The table gives the density, formation energy and band gap of 9 crystals that contain sulfur, all of which I computed at the optPBE-vdW level using VASP.

| crystal | density (g/cm³) | formation energy (eV/atom) | band gap (eV) |
|---|---|---|---|
| CSO (R3m) | 1.54 | −0.683 | 4.6 |
| LiAlS2 (I-42d) | 2.03 | −1.483 | 3.7 |
| Ag2C2SN2O (Pm) | 3.57 | −0.076 | 2.0 |
| CrCo2S4 (P-42m) | 3.62 | −0.590 | 0.0 |
| In2TeS2 (I4_1md) | 4.28 | −0.543 | 1.4 |
| Y3ScS4 (Pm-3m) | 4.42 | −2.128 | 0.0 |
| In4Cu4Se5S3 (Imm2) | 5.11 | −0.485 | 0.0 |
| ScZr3S4 (Pm-3m) | 5.12 | −1.627 | 0.0 |
| Hf3SeS5 (R3) | 6.03 | −1.696 | 1.1 |

Across the table, the density and the band gap broadly move in opposite directions. An exception: Hf3SeS5 has a higher density than CrCo2S4 (6.03 g/cm³ against 3.62 g/cm³), yet its band gap of 1.1 eV is larger than the 0.0 eV of CrCo2S4. I find a similar density for Ag2C2SN2O and CrCo2S4, 3.57 g/cm³ against 3.62 g/cm³, while the band gap separates them clearly, 2.0 eV against 0.0 eV. At the upper end of the density values lies Hf3SeS5 with 6.03 g/cm³. At the lower end lies CSO with 1.54 g/cm³.